This table covers 7 crystals with the fcc structure. Their density of states near the Fermi level and Fermi velocity were calculated in VASP 6.6.1 at the PBE level. All crystal structures used here come from an earlier relaxation with PBEsol.

```
crystal,DOS within 0.2 eV of the Fermi level (states/eV per atom),mean Fermi velocity (×10⁵ m/s)
Au,0.3,13.48
Cu,0.3,11.04
Ru,1.1,6.91
Co,1.2,3.74
Ca,1.3,3.66
Rh,1.3,6.13
Ti,1.6,3.55
```

Crystals with a higher Fermi velocity tend to have a lower density of states near the Fermi level. Compare Rh and Co: Rh has the higher Fermi velocity, 6.13 ×10⁵ m/s against 3.74 ×10⁵ m/s, yet its density of states near the Fermi level of 1.3 states/eV per atom is higher than the 1.2 states/eV per atom found for Co. In this set, the Fermi velocity is highest for Au (13.48 ×10⁵ m/s) and lowest for Ti (3.55 ×10⁵ m/s).